## Elemental crystals: density of states near the Fermi level and Fermi velocity

I calculated the density of states near the Fermi level and Fermi velocity of 15 elemental crystals with TM, running VASP, and set out the values in the table below.

| crystal | DOS within 0.2 eV of the Fermi level (states/eV per atom) | mean Fermi velocity (×10⁵ m/s) |
|---|---|---|
| Al (fcc) | 0.376 | 14.567 |
| In (hcp) | 0.478 | 14.072 |
| Sn (I4_1/amd) | 0.442 | 13.091 |
| Cu (R-3m) | 0.301 | 10.134 |
| Cu (hcp) | 0.326 | 9.482 |
| Ir (fcc) | 0.899 | 7.979 |
| Rh (fcc) | 1.317 | 6.058 |
| Nb (bcc) | 1.528 | 5.560 |
| Nb (Fddd) | 1.121 | 5.538 |
| Ir (R-3m) | 1.055 | 5.369 |
| Mo (Fddd) | 0.738 | 4.956 |
| Nb (hcp) | 1.373 | 4.726 |
| V (Fddd) | 1.355 | 3.720 |
| Ti (hcp) | 1.031 | 2.872 |
| Ti (Fddd) | 2.060 | 2.282 |

A higher Fermi velocity goes, in most cases, with a lower density of states near the Fermi level. A counterexample: Nb (bcc) (Fermi velocity 5.560 ×10⁵ m/s, density of states near the Fermi level 1.528 states/eV per atom) and Ti (hcp) (Fermi velocity 2.872 ×10⁵ m/s, density of states near the Fermi level 1.031 states/eV per atom). The Fermi velocity of Nb (bcc) is higher, yet its density of states near the Fermi level is higher. The mean density of states near the Fermi level is 1.341 states/eV per atom for the 3 crystals that contain niobium and 0.865 states/eV per atom for all the others. The highest density of states near the Fermi level in the table belongs to Ti (Fddd) and the lowest to Cu (R-3m).